For 9 point defects in crystals that contain nitrogen the table gives distance to the site's neighbours and change in volume per atom. The numbers were calculated with PET-OMat-S, run in UPET.

| crystal | crystal structure | defect | mean distance to neighbours (Å) | change in volume (%) |
|---|---|---|---|---|
| ScTi3N4 | Cmmm | 12.5% C | 2.15 | 0.845 |
| ZrMoN2 | P-6m2 | 12.5% W | 2.14 | -0.018 |
| Si5GeN8 | Pm | 20% Ga | 1.88 | 4.942 |
| NbVCN | P3m1 | 11.1% Pb | 2.41 | 2.478 |
| Al3InN4 | P-43m | P-doped, cell of 32 atoms | 2.28 | 4.158 |
| Hf4CN3 | Cmmm | Ta-doped, cell of 32 atoms | 2.27 | -0.569 |
| Si3N4 | I-43d | 8.33% Ga | 1.92 | 2.404 |
| Al2PN | P3m1 | 11.1% Si | 2.37 | -0.180 |
| Nb2CN | P-6m2 | 12.5% Sb | 2.44 | 2.693 |

There is no clear pattern between change in volume per atom and distance to the site's neighbours across these crystals.